Crystals of space group P3m1, with calculated effective electron masses

This entry gives effective electron masses for 14 crystals of space group P3m1. The values come from PBE calculations in Quantum ESPRESSO 7.5. The crystal structures come from an earlier relaxation with PBEsol. The mean atomic mass is given for reference. It follows directly from the formula.

```
crystal    mean atomic mass (u)  electron mass (mₑ)
MgZnSe2                    61.9               0.136
InBN2                      38.4               0.179
Ca4SbAsSe                  62.3               0.828
Si5SnC6                    27.6               0.418
In2BN3                     47.1               0.080
Y2GaBN4                    39.3               0.210
ZnHgS2                     82.5               0.078
Si3GeO8                    23.7               0.584
B3AsPN                     25.4               0.323
Zn2TeSe                    84.3               0.098
Al3AsP2                    36.3               0.326
ScInN2                     46.9               0.208
Al2CS                      24.5               0.384
Al3Sb2As                   66.6               0.101
```

For effective electron mass, the top value is 0.828 mₑ, for Ca4SbAsSe. The bottom value is 0.078 mₑ, for ZnHgS2. Effective electron mass and mean atomic mass tend to move in opposite directions. Where the effective electron mass is larger, the mean atomic mass is mostly lower.

An example that breaks the trend is Ca4SbAsSe, whose effective electron mass of 0.828 mₑ is larger than the 0.179 mₑ of InBN2, but whose mean atomic mass of 62.3 u is higher than the 38.4 u of InBN2. The 3 crystals that contain zinc have a mean effective electron mass of 0.104 mₑ. The others have a mean effective electron mass of 0.331 mₑ.